## Formation energy and mean nearest-neighbour distance for crystals that contain tellurium

The table lists the formation energy and mean nearest-neighbour distance of 11 crystals that contain tellurium, calculated with PBEsol in GPAW.

```
crystal,structure,formation energy (eV/atom),mean nearest-neighbour distance (Å)
GaInTe2,P4/mmm,-0.24,2.981
MgHgTeSe,P3m1,-0.55,2.650
Fe4Te3Se,P-6m2,-0.02,2.511
Cd2HgTe2S,P3m1,-0.33,2.673
Na6TeC,R-3m,0.24,2.728
Hg2PbTe2S,P3m1,-0.12,2.774
KAg2SbTe4,I-42m,-0.15,2.836
Al2Te3,Cc,-0.37,2.596
NbAg3Te2S2,Cmm2,-0.19,2.452
MgCdTe2,P-4m2,-0.60,2.789
Sn8Te7S,Pmmm,-0.29,3.051
```

Of all entries, Na6TeC has the highest formation energy and MgCdTe2 the lowest: 0.24 eV/atom and -0.60 eV/atom. There is no clear relation between the mean nearest-neighbour distance and the formation energy of these crystals. Hg2PbTe2S and MgCdTe2 have nearly the same mean nearest-neighbour distance (2.774 Å and 2.789 Å) but clearly different formation energies: -0.12 eV/atom and -0.60 eV/atom.